### Electron affinity, surface energy, ionisation energy and band gap across films that contain phosphorus

This table brings together 17 films that contain phosphorus and reports their electron affinity, surface energy, ionisation energy and band gap, which we compute with PBE in VASP.

| crystal | crystal structure | film | electron affinity (eV) | surface energy (J/m²) | ionisation energy (eV) | band gap (eV) |
|---|---|---|---|---|---|---|
| AlP(11-20) | wurtzite | 15.5 Å | 3.787 | 0.81 | 5.692 | 1.9 |
| GaAlP2(11-20) | R3m | 5.8 Å | 5.020 | 0.88 | 5.580 | 0.6 |
| Al4GaP5(100) | I-4m2 | 5.8 Å | 5.104 | 0.92 | 5.572 | 0.5 |
| Al3AsP2(100) | I-4m2 | 5.9 Å | 5.100 | 0.88 | 5.494 | 0.4 |
| AlGa4P5(100) | Imm2 | 5.8 Å | 4.952 | 0.83 | 5.476 | 0.5 |
| AlIn2P3(11-20) | P3m1 | 6.2 Å | 4.655 | 0.68 | 5.425 | 0.8 |
| Al3As2P(100) | I-4m2 | 6.0 Å | 5.067 | 0.81 | 5.418 | 0.4 |
| Al4As3P(010) | Cm | 6.0 Å | 5.054 | 0.79 | 5.403 | 0.3 |
| GaP(110) | zinc blende | 7.8 Å | 4.078 | 0.73 | 5.378 | 1.3 |
| Ga2SbP(100) | Pmn2_1 | 4.1 Å | 3.726 | 0.35 | 5.340 | 1.6 |
| Ga5AsP4(100) | Imm2 | 5.9 Å | 4.849 | 0.75 | 5.317 | 0.5 |
| Ga5As2P3(100) | I-4m2 | 7.9 Å | 3.996 | 0.65 | 5.136 | 1.1 |
| Ga6As5P(010) | Cm | 6.1 Å | 4.702 | 0.61 | 5.088 | 0.4 |
| Ga3SbAsP(11-20) | P3m1 | 6.2 Å | 4.641 | 0.52 | 4.995 | 0.4 |
| GaInAsP(010) | Pmc2_1 | 14.3 Å | 4.101 | 0.47 | 4.825 | 0.7 |
| K3GaP2(110) | C2/c | 7.3 Å | 2.327 | 0.20 | 3.503 | 1.2 |
| BaCuP(11-20) | P6_3/mmc | 4.2 Å | 1.912 | 0.57 | 2.766 | 0.9 |

The electron affinity and the band gap mostly move in opposite directions in this table. Compare GaAlP2(11-20) with Ga3SbAsP(11-20): the electron affinity of GaAlP2(11-20), 5.020 eV, exceeds that of Ga3SbAsP(11-20), 4.641 eV, yet the band gap of GaAlP2(11-20), 0.6 eV, is larger than the 0.4 eV of Ga3SbAsP(11-20). AlP(11-20) has the largest band gap in the table, 1.9 eV, and Al4As3P(010) the smallest, 0.3 eV. Averaged over the 8 crystals that contain arsenic, the band gap comes to 0.5 eV, compared with 1.0 eV for the rest.